## Computed volume per atom, formation energy, bulk modulus and Young's modulus in crystals of space group Cmm2

The table lists 10 crystals of space group Cmm2 with their volume per atom, formation energy, bulk modulus and Young's modulus, all calculated with PET-OMat-S in UPET.

```
crystal        volume per atom (Å³)  formation energy (eV/atom)  bulk modulus (GPa)  Young's modulus (GPa)
Li3NbTe2S2                    26.72                      −0.878                23.1                  19.86
Fe7CoB4                        8.99                      −0.302               235.2                 319.22
Mn4Ni7Pt5                     12.93                      −0.250               167.2                 226.88
Co7Ru                         11.14                       0.074               155.0                 244.38
ZnIn2Se2S2                    26.54                      −0.619                37.2                  51.01
Nb3W4Mo                       16.86                      −0.016               232.3                 225.87
Cu2AuAsSe2S2                  21.76                      −0.071                62.2                  32.45
NaSc3HgSb2As2                 30.51                      −0.407                40.1                  29.33
SiGe2Sn3C2                    20.50                       0.534                71.5                  46.26
Si5Sn3                        25.66                       0.159                60.2                  89.99
```

The volume per atom and the bulk modulus tend to run against each other. A larger volume per atom usually comes with a lower bulk modulus. One case against the tendency: Nb3W4Mo has a volume per atom of 16.86 Å³ and Co7Ru one of 11.14 Å³, but the bulk modulus of Nb3W4Mo (232.3 GPa) is higher than that of Co7Ru (155.0 GPa). Averaged over the 3 crystals that contain sulfur, the volume per atom is 25.01 Å³. Over the rest it is 18.08 Å³. The volume per atom ranges from 8.99 Å³ for Fe7CoB4 up to 30.51 Å³ for NaSc3HgSb2As2.